Computed density of states near the Fermi level and distance to the site's neighbours for point defects in crystals that contain carbon

Using PBE+D3(BJ) as implemented in CP2K 2026.2, we obtain the density of states near the Fermi level and distance to the site's neighbours of 10 point defects in crystals that contain carbon, shown in the table.

| crystal | crystal structure | defect | DOS within 0.4 eV of the Fermi level (states/eV per atom) | mean distance to neighbours (Å) |
|---|---|---|---|---|
| Ge3C | P3m1 | Bi-doped, cell of 32 atoms | 0.24 | 2.747 |
| Si2Ge3C | P3m1 | Sb-doped, cell of 24 atoms | 0.14 | 2.576 |
| Si3Ge4Sn3C2 | Pmm2 | 25% As | 0.26 | 2.541 |
| Si3Ge2C | I-4m2 | P-doped, cell of 30 atoms | 0.14 | 2.423 |
| Si3GeC2 | P3m1 | As-doped, cell of 24 atoms | 0.20 | 2.088 |
| Si2GeC | Cm | 12.5% N | 0.12 | 2.066 |
| SiC | I4/mmm | B-doped, +2% biaxial strain in the (001) plane, cell of 32 atoms | 0.16 | 2.059 |
| Si2Ge2C | R3m | 8.33% Ga | 0.16 | 1.995 |
| Si5Ge2C3 | I-4m2 | 6.67% N | 0.21 | 1.940 |
| LiC6 | P6/mmm | 5.56% B | 0.14 | 1.493 |

The density of states near the Fermi level and the distance to the site's neighbours show no clear relation in this table. The largest distance to the site's neighbours belongs to Bi-doped Ge3C, with 2.747 Å. At the other end, the distance to the site's neighbours of LiC6 with 5.56% B is smallest, with 1.493 Å.